Below are band gap, density and lattice parameter a for 6 crystals of space group P3_221, as obtained from calculations with r2SCAN+D3(BJ) in VASP.

```
crystal  band gap (eV)  density (g/cm³)  a (Å)
O                  4.2              2.3  6.267
SiO2               6.7              2.7  4.880
HgTe               0.7              8.7  4.578
HgSe               1.0              8.8  4.317
HgS                1.7              8.0  4.182
CdSe               0.9              6.5  4.131
```

The largest band gap in the table belongs to SiO2 (6.7 eV), the smallest to HgTe (0.7 eV). Crystals with a larger band gap tend to have a lower density. The tendency does not hold for SiO2 compared with O. With band gap values of 6.7 eV and 4.2 eV, their densities are 2.7 g/cm³ and 2.3 g/cm³, so the density of SiO2 is higher. Separating the 3 crystals that contain mercury from the others gives mean band gaps of 1.1 eV and 3.9 eV, respectively. Going down the group in HgS 1.7 eV, HgSe 1.0 eV, HgTe 0.7 eV, the band gap becomes smaller each time.